For 7 crystals of three elements, I give the net spin moments per atom below. These are calculated values, obtained with r2SCAN as implemented in the unnamed plane-wave code. I used structures that had already been relaxed with PBE. The mean atomic mass needs no calculation. It is fixed by the formula.

| crystal | mean atomic mass (u) | net moment per atom (μB) |
|---|---|---|
| BaEuO2 (P4/mmm) | 80.3 | 1.75 |
| SrEuO2 (Pm) | 67.9 | 1.75 |
| CrAgTe2 (R3m) | 103.8 | 0.75 |
| Fe2PtB3 (Cmcm) | 56.5 | 0.50 |
| Al7Co4Cu3 (P3m1) | 43.9 | 0.31 |
| FeCoB2 (Cc) | 34.1 | 0.29 |
| TiAl2Co3 (Pmma) | 46.4 | 0.21 |

Mean net spin moment per atom: 0.27 μB for the 3 crystals that contain cobalt, 1.19 μB for all others. Crystals with a larger net spin moment per atom mostly have a higher mean atomic mass as well, though not in every case. SrEuO2 and CrAgTe2 do not fit the tendency. With 1.75 μB against 0.75 μB, SrEuO2 has the larger net spin moment per atom, while its mean atomic mass of 67.9 u is lower than the 103.8 u of CrAgTe2.